Films that contain rhodium: mean nearest-neighbour distance and surface energy

For 9 films that contain rhodium, the mean nearest-neighbour distance and surface energy were computed with MACE-MPA-0, using MACE 0.3.16. The results are given in the table.

```
crystal         crystal structure    film  mean nearest-neighbour distance (Å)  surface energy (J/m²)
PtRh(110)                  P4/mmm   7.7 Å                                2.720                  2.064
MgRh(110)               CsCl type   6.6 Å                                2.678                  1.483
Al3Ni2Rh(001)                C2/m  18.7 Å                                2.493                  1.457
Al3NiPtRh(100)               Amm2   8.5 Å                                2.526                  1.325
RhRuO4(001)                P2_1/c  10.3 Å                                1.934                  1.252
RhGe(001)                   P2_13   4.9 Å                                2.517                  1.045
MnRhP4(110)                  P2/m   9.7 Å                                2.238                  1.037
LaRhGe3(100)                 I4mm   6.7 Å                                2.613                  0.925
RhPb(10-10)                P6/mmm  16.4 Å                                2.770                  0.833
```

PtRh(110) has the highest surface energy in the table (2.064 J/m²), and RhPb(10-10) the lowest (0.833 J/m²). We see no clear trend connecting the surface energy to the mean nearest-neighbour distance here.